**Ionisation energy, electron affinity and band gap for films with (11-20) faces**

Here is what I got for 10 films with (11-20) faces. The table lists their ionisation energy, electron affinity and band gap, all calculated with LDA in CP2K. The structures were relaxed beforehand with PBE, not with the method used for these values.

| crystal | crystal structure | film | ionisation energy (eV) | electron affinity (eV) | band gap (eV) |
|---|---|---|---|---|---|
| SiSn(11-20) | P3m1 | 8.5 Å, H-capped | 4.595 | 3.7 | 0.93 |
| Ga5As2P3(11-20) | R3m | 7.9 Å | 5.297 | 4.2 | 1.11 |
| Al2Ga2AsP3(11-20) | R3m | 7.9 Å | 5.577 | 4.4 | 1.22 |
| ScInCdO4(11-20) | R3m | 7.0 Å | 5.999 | 4.6 | 1.35 |
| GaAlN2(11-20) | P3m1 | 4.8 Å | 5.740 | 4.2 | 1.49 |
| CdPbTeSe(11-20) | R3m | 8.7 Å | 5.304 | 3.8 | 1.54 |
| Al2AsP(11-20) | P3m1 | 7.9 Å | 5.775 | 4.0 | 1.81 |
| Al4GaAs5(11-20) | R3m | 4.1 Å | 5.633 | 3.8 | 1.85 |
| MgZnO2(11-20) | P3m1 | 6.6 Å | 6.134 | 4.1 | 2.06 |
| ScAlO3(11-20) | R3c | 10.2 Å | 7.020 | 3.3 | 3.76 |

I get the largest band gap for ScAlO3(11-20), 3.76 eV, and the smallest band gap for SiSn(11-20), 0.93 eV. I see a tendency for a higher ionisation energy to come with a larger band gap, with a few entries that don't follow it. It doesn't hold for every pair. For ScInCdO4(11-20) I get an ionisation energy of 5.999 eV and a band gap of 1.35 eV, for Al4GaAs5(11-20) an ionisation energy of 5.633 eV and a band gap of 1.85 eV, so ScInCdO4(11-20) has the higher ionisation energy but its band gap is smaller.